Density and mean nearest-neighbour distance of crystals that contain tantalum, a worked exercise

Consider the following 12 crystals that contain tantalum. Their density and mean nearest-neighbour distance were calculated using Quantum ESPRESSO at the AM05 level, and the results are given in the table.

```
crystal           structure  density (g/cm³)  mean nearest-neighbour distance (Å)
TaMoAsC                P3m1             11.4                                 2.31
Na2TaNbO6            P4/mmm              5.6                                 2.14
Ta2O5                  C2/m              5.8                                 1.87
Ta2C              CdI2 type             15.2                                 2.18
TaGe                  P2_13             12.9                                 2.58
Ta4N                  Pm-3m             16.0                                 2.30
HfTa2           cubic Laves             15.5                                 2.90
MgTa2SnO8              Amm2              6.3                                 1.92
TaN               NiAs type             15.5                                 2.19
Li2TaNbO6               R-3              6.0                                 1.99
Ba2TaBiO6             Fm-3m              7.9                                 2.23
BaTaO3     cubic perovskite              9.0                                 2.20
```

- Looking down the density column, the values run from 5.6 g/cm³ for Na2TaNbO6 up to 16.0 g/cm³ for Ta4N.
- Crystals with a higher density tend, on the whole, to have a larger mean nearest-neighbour distance as well.
- Compare TaN with TaMoAsC: TaN has the higher density, 15.5 g/cm³ as against 11.4 g/cm³, and yet its mean nearest-neighbour distance (2.19 Å) is smaller than that of TaMoAsC (2.31 Å).
- Although Ta2C and HfTa2 share practically the same density (15.2 g/cm³, 15.5 g/cm³), their mean nearest-neighbour distances of 2.18 Å and 2.90 Å are clearly apart.
- Splitting the table, the mean density is 6.8 g/cm³ for the 6 crystals that contain oxygen and 14.4 g/cm³ for the remaining ones.